Below are the formation energy and band gap of 20 crystals of space group Cm, each obtained from an r2SCAN calculation in VASP 6.6.1.

<table>
<tr><th>crystal</th><th>formation energy (eV/atom)</th><th>band gap (eV)</th></tr>
<tr><td>La3ScO6</td><td>-3.716</td><td>4.1</td></tr>
<tr><td>KPTeH2O3</td><td>-1.501</td><td>3.5</td></tr>
<tr><td>MgZn4CdTe6</td><td>-0.628</td><td>1.6</td></tr>
<tr><td>MgZnGe2O4</td><td>-1.585</td><td>1.4</td></tr>
<tr><td>GaIn4BN6</td><td>-0.277</td><td>0.9</td></tr>
<tr><td>BaSrP2O6</td><td>-2.609</td><td>0.9</td></tr>
<tr><td>GaB5As6</td><td>-0.035</td><td>0.7</td></tr>
<tr><td>In4BP5</td><td>-0.211</td><td>0.5</td></tr>
<tr><td>Hf4TeSe2S5</td><td>-1.635</td><td>0.3</td></tr>
<tr><td>AlGa2InAsN3</td><td>-0.401</td><td>0.0</td></tr>
<tr><td>SiGe5C4</td><td>0.352</td><td>0.0</td></tr>
<tr><td>Sn5C3</td><td>0.914</td><td>0.0</td></tr>
<tr><td>TiAu4Pt4</td><td>-0.316</td><td>0.0</td></tr>
<tr><td>Si6GeSnC4</td><td>0.255</td><td>0.0</td></tr>
<tr><td>TaSi5Ge3C3</td><td>0.198</td><td>0.0</td></tr>
<tr><td>In4Ni5Sn</td><td>-0.020</td><td>0.0</td></tr>
<tr><td>Ta2Nb2AsP3</td><td>-0.967</td><td>0.0</td></tr>
<tr><td>Ga4Bi2AsP</td><td>-0.148</td><td>0.0</td></tr>
<tr><td>ZnHg5Te3Se3</td><td>-0.267</td><td>0.0</td></tr>
<tr><td>GaB5Sb5As</td><td>0.289</td><td>0.0</td></tr>
</table>

Of all entries, Sn5C3 shows the highest formation energy (0.914 eV/atom) and La3ScO6 the lowest formation energy (-3.716 eV/atom). A higher formation energy mostly goes with a smaller band gap in this table. GaB5As6 runs against this: its formation energy is higher than that of Ta2Nb2AsP3 (-0.035 eV/atom against -0.967 eV/atom), yet its band gap is larger (0.7 eV against 0.0 eV). MgZn4CdTe6 compared with Hf4TeSe2S5 is an exception too. Although the formation energy of MgZn4CdTe6 is higher (-0.628 eV/atom against -1.635 eV/atom), its band gap is larger: 1.6 eV against 0.3 eV. Averaged over the 4 crystals that contain oxygen, the formation energy is -2.353 eV/atom. Averaged over the others, it is -0.181 eV/atom.